# Calculated maximum shift of a host atom, defect formation energy and maximum gap near the Fermi level of point defects in crystals that contain magnesium

The table below lists the calculated maximum shift of a host atom, defect formation energy and maximum gap near the Fermi level of 7 point defects in crystals that contain magnesium. All values were obtained with PBEsol in VASP.

\begin{tabular}{lrrrrr}
\hline
crystal & crystal structure & defect & max. shift of a host atom (Å) & defect formation energy (eV) & max. gap near the Fermi level (eV) \\
\hline
Mg2Zn2CdO5 & R3m & Zn interstitial, cell of 31 atoms & 2.2 & 1.589 & 0.4 \\
MgZn4SeS4 & R3m & Se-on-S antisite (site 3 of 4), cell of 30 atoms & 0.1 & 0.295 & 1.6 \\
Mg3ZnO4 & Cmmm & O vacancy (next to 4 Mg and 2 Zn), −1\% biaxial strain in the (001) plane, cell of 31 atoms & 0.3 & 5.651 & 2.4 \\
Mg8SeS7 & P3m1 & S vacancy (site 1 of 7), cell of 47 atoms & 0.3 & 4.179 & 2.0 \\
MgZn2Se3 & P3m1 & Mg interstitial, cell of 25 atoms & 2.4 & 1.607 & 0.6 \\
Mg2SiSnO6 & R3 & Si-on-Mg antisite (site 2 of 2), cell of 40 atoms & 0.4 & 4.710 & 2.1 \\
MgGaInO4 & R3m & Mg vacancy, cell of 27 atoms & 0.2 & 9.204 & 1.7 \\
\hline
\end{tabular}

Crystals with a higher defect formation energy tend to have a larger maximum gap near the Fermi level as well. An exception is the Mg vacancy in MgGaInO4: its defect formation energy is higher than that of the Si-on-Mg antisite in Mg2SiSnO6 (9.204 eV against 4.710 eV), yet its maximum gap near the Fermi level is smaller (1.7 eV against 2.1 eV).